The table below gives the volume per atom and density of 17 crystals of space group P4/mmm that contain silicon, calculated with PBE in the unnamed plane-wave code. The column of mean atomic mass follows directly from each formula rather than from the calculations.

| crystal | mean atomic mass (u) | volume per atom (Å³) | density (g/cm³) |
|---|---|---|---|
| Li4SiN | 11.6 | 13.4 | 1.4 |
| BSi2N | 20.2 | 12.1 | 2.8 |
| Al2Si | 27.3 | 18.3 | 2.5 |
| Si3P | 28.8 | 14.5 | 3.3 |
| Si2P | 29.0 | 16.5 | 2.9 |
| Sc2SiF2 | 31.2 | 23.9 | 2.2 |
| ScSi2 | 33.7 | 20.2 | 2.8 |
| Si3Ge | 39.2 | 16.3 | 4.0 |
| CuSi | 45.8 | 15.0 | 5.1 |
| Ga2SiS | 49.9 | 18.3 | 4.5 |
| Nb2Si2O | 51.6 | 19.3 | 4.4 |
| Zr2PdSi4Ge | 59.2 | 16.6 | 5.9 |
| NbSi | 60.5 | 15.6 | 6.4 |
| HfTi2Si2 | 66.1 | 26.5 | 4.1 |
| SiSe4 | 68.8 | 34.6 | 3.3 |
| Si2Sn5 | 92.8 | 33.5 | 4.6 |
| Lu4SiF | 124.5 | 24.2 | 8.5 |

The mean atomic masses and densities broadly rise together: crystals with a higher mean atomic mass mostly show a higher density. One departure from the tendency involves SiSe4 and CuSi. Although SiSe4 has the higher mean atomic mass of the two, at 68.8 u against 45.8 u, its density of 3.3 g/cm³ is lower than the 5.1 g/cm³ of CuSi. With a volume per atom of 34.6 Å³ against 15.0 Å³ for CuSi, SiSe4 ends up the less dense of the pair despite its heavier atoms. Because density is mean atomic mass divided by volume per atom, the extra room accounts for this entirely. Of the crystals listed, Lu4SiF has the highest density (8.5 g/cm³) and Li4SiN the lowest density (1.4 g/cm³).

Calculations with PBE typically overestimate volumes by a small amount, leading to densities that are slightly too low.